**Summary of calculated maximum atomic spin moment and gap between filled and empty levels in nitrogen vacancies**

We calculated the maximum atomic spin moment and gap between filled and empty levels of 10 nitrogen vacancies with PBEsol, using VASP 6.6.1, and collect the results here.

| crystal | crystal structure | defect | max. spin moment of an atom (μB) | gap between filled and empty levels (eV) |
|---|---|---|---|---|
| ZnSiN2 | R3m | N vacancy (next to 3 Si and 1 Zn), −1.2% biaxial strain in the (0001) plane, cell of 27 atoms | 0.1 | 0.00 |
| MgSiN2 | I-42d | N vacancy, cell of 31 atoms | 0.1 | 0.00 |
| Al2Ga3InN6 | P3m1 | N vacancy (site 1 of 6), cell of 35 atoms | 0.2 | 0.00 |
| V3Ga3N8 | Pm | N vacancy (site 5 of 8), cell of 27 atoms | 0.4 | 0.00 |
| ScN | zinc blende | N vacancy, cell of 31 atoms | 0.0 | 0.00 |
| Ge2N2O | Cmc2_1 | N vacancy, cell of 29 atoms | 0.2 | 0.16 |
| Li14P2N6O3 | P-3 | N vacancy, cell of 24 atoms | 0.1 | 0.19 |
| Al2GaN3 | Cmc2_1 | N vacancy (site 3 of 3), cell of 47 atoms | 0.0 | 0.35 |
| BN | – | N vacancy, sheet, cell of 31 atoms | 0.1 | 0.37 |
| SiGeN2O | P2_1 | N vacancy (next to 1 Ge and 2 Si), cell of 29 atoms | 0.2 | 0.44 |

Sorting the crystals by maximum atomic spin moment does not put them in any recognizable order of gap between filled and empty levels. The 3 crystals that contain oxygen have a mean gap between filled and empty levels of 0.26 eV, and the others one of 0.10 eV.